# Computed density and volume per atom for crystals that contain nitrogen

I calculated the density and volume per atom of 9 crystals that contain nitrogen with PBEsol+D4 in GPAW, and the table below lists the results. Unlike the other columns, the mean atomic mass is not computed but read off the formula.

```
crystal	structure	density (g/cm³)	mean atomic mass (u)	volume per atom (Å³)
TaN	rock salt	15.61	97.48	10.4
GaN	zinc blende	5.98	41.87	11.6
HfN	zinc blende	11.14	96.25	14.3
BN	zinc blende	3.56	12.41	5.8
BN	wurtzite	3.55	12.41	5.8
CrN	zinc blende	5.38	33.00	10.2
ZrTiN2	P4/mmm	6.59	41.78	10.5
HfN	NiAs type	14.11	96.25	11.3
Ta2N	CdI2 type	15.87	125.30	13.1
```

I see a tendency for the volume per atom to be larger where the mean atomic mass is higher. One exception is TaN: its mean atomic mass is higher than that of GaN (97.48 u against 41.87 u), yet its volume per atom is smaller (10.4 Å³ against 11.6 Å³).